Density and mean nearest-neighbour distance of crystals that contain titanium

Below are calculated density and mean nearest-neighbour distance for 10 crystals that contain titanium. Method: SevenNet-0, program: SevenNet 0.13.0. No calculation is behind the mean atomic mass. It is read off the formula.

```
crystal      structure  density (g/cm³)  mean atomic mass (u)  mean nearest-neighbour distance (Å)
Ti4NiPt3Ge4      P-43m             9.02                 93.83                                2.508
TiNiSiGe            Pm             5.88                 51.82                                2.453
BaTi2SnO6       P4/mmm             5.84                 44.78                                2.151
Y4Ti3NiO12         P-1             5.34                 37.50                                2.063
Ti6CN5            Cmmm             5.28                 30.77                                2.124
ZrTiO4            P2_1             5.07                 33.85                                1.997
SrTiO3            Amm2             4.93                 36.70                                2.066
CaTi4Cu3O12       Im-3             4.92                 30.71                                2.010
Ca2ZrTiO6         P4mm             3.69                 31.52                                2.002
Ti3SnO8            P-4             2.19                 32.53                                1.830
```

Mean nearest-neighbour distance and density tend to move together here. The crystals with a larger mean nearest-neighbour distance mostly show a higher density. CaTi4Cu3O12 and ZrTiO4 go against this. CaTi4Cu3O12 has the larger mean nearest-neighbour distance of the two (2.010 Å against 1.997 Å), yet its density is lower: 4.92 g/cm³ against 5.07 g/cm³.